## Computed maximum shift of a host atom and defect formation energy of selected lithium interstitials in crystals that contain sulfur

The following entries cover 6 lithium interstitials in crystals that contain sulfur. Their maximum shift of a host atom and defect formation energy are calculated values, obtained with r2SCAN in the unnamed code.

| crystal | crystal structure | defect | max. shift of a host atom (Å) | defect formation energy (eV) |
|---|---|---|---|---|
| ZnCuS2 | P3m1 | Li interstitial, +2% biaxial strain in the (0001) plane, cell of 37 atoms | 0.124 | −2.3 |
| ZnS | wurtzite | Li interstitial, cell of 37 atoms | 0.139 | 1.4 |
| Cd5Se4S | Imm2 | Li interstitial, cell of 31 atoms | 0.139 | −0.3 |
| Cd5Te2SeS2 | R3m | Li interstitial, cell of 31 atoms | 0.186 | −0.3 |
| NbPS | Immm | Li interstitial, cell of 31 atoms | 0.210 | 0.4 |
| SrSO3 | P2_1/m | Li interstitial, cell of 31 atoms | 0.263 | 1.8 |

Of the crystals listed, the Li interstitial in SrSO3 has the highest defect formation energy, at 1.8 eV, and the Li interstitial in ZnCuS2 the lowest, at −2.3 eV. There is a general tendency for the maximum shift of a host atom to be larger in crystals with a higher defect formation energy. Compared with the Li interstitial in Cd5Te2SeS2, the Li interstitial in ZnS has the higher defect formation energy (1.4 eV against −0.3 eV) and yet the smaller maximum shift of a host atom (0.139 Å against 0.186 Å).